### Calculated values of density of states near the Fermi level, lattice parameter a, Fermi velocity and density for crystals of the CsCl type that contain indium

The table lists the density of states near the Fermi level, lattice parameter a, Fermi velocity and density of 7 crystals of the CsCl type that contain indium, calculated with r2SCAN in GPAW.

```
crystal  DOS within 0.2 eV of the Fermi level (states/eV per atom)  a (Å)  mean Fermi velocity (×10⁵ m/s)  density (g/cm³)
ZnIn                                                         0.385   3.45                            16.5             7.27
MgIn                                                         0.380   3.57                            14.5             5.08
LiIn                                                         0.280   3.37                            13.0             5.28
InS                                                          0.234   3.44                            11.3             5.97
SrIn                                                         0.520   4.05                             8.5             5.04
YIn                                                          0.470   3.75                             4.8             6.43
LaIn                                                         0.460   3.95                             4.1             6.82
```

Across the table, the density of states near the Fermi level ranged from 0.234 states/eV per atom for InS to 0.520 states/eV per atom for SrIn. The density of states near the Fermi level mostly rose with the lattice parameter a across the table.

MgIn (lattice parameter a 3.57 Å, density of states near the Fermi level 0.380 states/eV per atom) and ZnIn (lattice parameter a 3.45 Å, density of states near the Fermi level 0.385 states/eV per atom) did not fit: the crystal with the larger lattice parameter a had the lower density of states near the Fermi level. For ZnIn the lattice parameter a was 3.45 Å and the density of states near the Fermi level 0.385 states/eV per atom. For InS the lattice parameter a was close, at 3.44 Å, but the density of states near the Fermi level was 0.234 states/eV per atom.